Calculation of maximum zone-centre phonon frequency without LO shift and entropy at 298 K for crystals with the rock-salt structure

For 8 crystals with the rock-salt structure, the maximum zone-centre phonon frequency without LO shift and entropy at 298 K were calculated with PBE using VASP, and the values are given below.

```
crystal  max. phonon at Γ, no LO shift (cm⁻¹)  entropy at 298 K (J/(K·mol of atoms))
NaI                                       102                                     50
BaS                                       138                                     41
SrS                                       173                                     35
ZnO                                       210                                     25
CdO                                       235                                     30
CaO                                       259                                     21
ScN                                       283                                     16
HfB                                       454                                     24
```

The lowest maximum zone-centre phonon frequency without LO shift was calculated for NaI and the highest for HfB, with values of 102 cm⁻¹ and 454 cm⁻¹ respectively. A tendency is seen for the entropy at 298 K to fall as the maximum zone-centre phonon frequency without LO shift rises: a higher maximum zone-centre phonon frequency without LO shift mostly goes with a lower entropy at 298 K. An exception is found in CdO and ZnO: the maximum zone-centre phonon frequency without LO shift of CdO is higher (235 cm⁻¹ against 210 cm⁻¹), yet its entropy at 298 K is higher (30 J/(K·mol of atoms) against 25 J/(K·mol of atoms)).